Values of bulk modulus and effective electron mass for crystals of two elements

Each row of the table is one of 13 crystals of two elements. The columns hold bulk modulus and effective electron mass, and these were computed in VASP 6.6.1 with PBE+D3(BJ).

```
crystal  structure  bulk modulus (GPa)  electron mass (mₑ)
InSe      P6_3/mmc               26.49                 0.1
AlSb      wurtzite               54.43                 0.2
GaS           R-3m               35.11                 0.2
GeS2      P4_2/nmc               32.34                 0.2
SnSe2    CdI2 type               34.34                 0.3
InS           C2/m               35.66                 0.3
SnO         Pmn2_1               20.82                 0.3
PbO         P4/nmm               30.22                 0.3
As2S3         C2/m               32.20                 0.3
SiO2        I4/mcm               47.67                 0.5
GaS       P6_3/mmc               35.57                 0.6
HgS         P3_221               23.02                 0.7
NiO2         P-3m1               67.21                 0.8
```

Of all the crystals here, NiO2 has the highest bulk modulus, with 67.21 GPa. The lowest bulk modulus is found for SnO, with 20.82 GPa. The bulk modulus and the effective electron mass show no clear relation in this table. InS has a bulk modulus of 35.66 GPa and GaS (P6_3/mmc) one of 35.57 GPa, so the two are nearly equal in this respect. Their effective electron mass tells a different story: 0.3 mₑ for InS, 0.6 mₑ for GaS (P6_3/mmc).